# Work function and mean nearest-neighbour distance calculated for films that contain gold

The table below lists the work function and mean nearest-neighbour distance of 8 films that contain gold, all calculated with LDA in Quantum ESPRESSO 7.5.

| crystal | crystal structure | film | work function (eV) | mean nearest-neighbour distance (Å) |
|---|---|---|---|---|
| Au3Pt2(111) | – | 12 Å, Pt at the surface | 6.180 | 2.7990 |
| Ag3Au(001) | C2/m | 4.9 Å | 5.169 | 2.7208 |
| Cu4Au(10-11) | R-3m | 4.6 Å | 5.044 | 2.4149 |
| Cu2Au(11-20) | CdI2 type | 4.1 Å | 5.037 | 2.4446 |
| Cu2Au3(111) | – | 12 Å, Cu at the surface | 4.873 | 2.6313 |
| Fe2Au3(111) | – | 12 Å, Fe at the surface | 4.819 | 2.6643 |
| AgAu2Sn(11-20) | P-6m2 | 4.2 Å | 4.613 | 2.6839 |
| AuSn4(110) | Ccce | 11.4 Å | 4.377 | 2.7707 |

No clear connection between the work function and the mean nearest-neighbour distance was found in this set. The work function ranged from 4.377 eV for AuSn4(110) to 6.180 eV for Au3Pt2(111), so these two crystals had the smallest and the largest work function in the set.